Calculated elastic constant C44 and elastic constant C12 of crystals of four elements

For this exercise I calculated the elastic constant C44 and elastic constant C12 of 17 crystals of four elements with PBEsol, running the unnamed code, and collected the results in the table below. The mean atomic mass column is taken from the formula, not from the calculations.

| crystal | structure | C44 (GPa) | mean atomic mass (u) | C12 (GPa) |
|---|---|---|---|---|
| NbWSiC | P3m1 | 177.02 | 79.21 | 223.79 |
| Ni2Pd2SiGe | P4mm | 70.97 | 71.82 | 176.88 |
| Al4GaB7N12 | P3m1 | 139.42 | 17.56 | 169.11 |
| ZrHfNbN3 | P3m1 | 220.83 | 67.44 | 158.35 |
| Y2ZnNiO6 | R-3 | 37.34 | 39.79 | 150.67 |
| TiMoSiC | P6_3mc | 188.79 | 45.98 | 132.92 |
| Al2Ga3BN6 | P3m1 | 110.78 | 29.83 | 129.14 |
| Li2WGeO6 | P4/m | 93.70 | 36.63 | 112.22 |
| Zn4SiSnO8 | I-4 | 43.03 | 38.31 | 106.75 |
| Ba2InSbO6 | P4/mmm | 68.00 | 60.72 | 82.67 |
| CdPb2SeS2 | P-3m1 | 32.81 | 111.65 | 50.57 |
| Al2GaAs2P | P3m1 | 37.74 | 50.75 | 48.07 |
| AlIn5As3P3 | P3m1 | 27.36 | 76.56 | 43.05 |
| ZnCdHgTe3 | P3m1 | 14.30 | 126.86 | 32.57 |
| Li5ZrAs2N | P4/mmm | 38.22 | 32.20 | 28.34 |
| LiIn2AgTe4 | I-4 | 16.56 | 106.86 | 27.82 |
| GaInHgTe4 | I-4 | 21.30 | 127.93 | 23.82 |

The highest elastic constant C44 in the table belongs to ZrHfNbN3 (220.83 GPa), the lowest to ZnCdHgTe3 (14.30 GPa). Crystals with a higher elastic constant C12 mostly have a higher elastic constant C44 as well. Not every pair fits. The elastic constant C44 of Ni2Pd2SiGe is lower than that of TiMoSiC (70.97 GPa against 188.79 GPa), although the elastic constant C12 of Ni2Pd2SiGe is higher (176.88 GPa against 132.92 GPa). Among the 3 crystals that contain tellurium, the elastic constant C44 averages 17.39 GPa. The remaining crystals average 91.86 GPa. Keep in mind that these calculations say nothing about whether each crystal can actually be made. Some are known only on paper.